Computed longitudinal speed of sound and Young's modulus of selected crystals of space group P-3m1 that contain silicon

The table lists the longitudinal speed of sound and Young's modulus of 12 crystals of space group P-3m1 that contain silicon, calculated with PET-OMat-S in UPET.

\begin{tabular}{lrr}
\hline
crystal & longitudinal speed of sound (km/s) & Young's modulus (GPa) \\
\hline
Ba2CaSi6 & 5.1 & 82.4 \\
YAl2SiGe & 5.6 & 102.0 \\
CoPt2Si6 & 5.1 & 92.5 \\
Al2PdSi2 & 5.6 & 80.4 \\
CoNi7Si4 & 6.3 & 171.8 \\
ZrSi2N3 & 8.6 & 341.7 \\
Nb2SiN3 & 8.2 & 384.5 \\
BaSi2 & 4.6 & 74.0 \\
CoIr2Si6 & 5.5 & 123.2 \\
Ba2SrSi6 & 5.0 & 86.8 \\
FeCo2Si6 & 6.9 & 178.1 \\
Ti3MoSi2 & 6.6 & 163.1 \\
\hline
\end{tabular}

Crystals with a higher longitudinal speed of sound mostly have a higher Young's modulus as well. Compared with CoPt2Si6, Al2PdSi2 has a higher longitudinal speed of sound (5.6 km/s against 5.1 km/s) but a lower Young's modulus (80.4 GPa against 92.5 GPa), which runs against the trend. Taking the 3 crystals that contain barium separately, their mean Young's modulus is 81.1 GPa, compared with 181.9 GPa for the remaining crystals. The Young's modulus of Nb2SiN3, 384.5 GPa, is the highest value in the table, and that of BaSi2, 74.0 GPa, is the lowest.